**Electron affinity, ionisation energy and band gap in films with (0001) faces that contain oxygen**

For 6 films with (0001) faces that contain oxygen, electron affinity, ionisation energy and band gap were calculated with LDA, using Quantum ESPRESSO. The results are collected below. Before these calculations, the structures were relaxed with PBEsol.

```
crystal          crystal structure                    film  electron affinity (eV)  ionisation energy (eV)  band gap (eV)
YOF(0001)                     R-3m                   6.3 Å                    2.01                    6.70            4.7
Al2O3(0001)                   R-3c                  10.8 Å                    2.11                    6.92            4.8
MgTiO3(0001)                     –  9 Å, Mg at the surface                    2.73                    6.33            3.6
MgTi2SnO6(0001)                  –  9 Å, Sn at the surface                    3.23                    6.06            2.8
Ga2O3(0001)                   R-3c                  11.2 Å                    4.40                    7.20            2.8
SiO2(0001)                  P3_121                   5.5 Å                    5.07                    8.52            3.4
```

SiO2(0001) and YOF(0001) mark the two ends of the range in electron affinity, with 5.07 eV and 2.01 eV. Electron affinity and band gap mostly change in opposite directions, with larger electron affinities going along with smaller band gaps. Compare SiO2(0001) and MgTi2SnO6(0001). With 5.07 eV, the electron affinity of SiO2(0001) is larger than the 3.23 eV of MgTi2SnO6(0001), yet its band gap, 3.4 eV, is larger than 2.8 eV.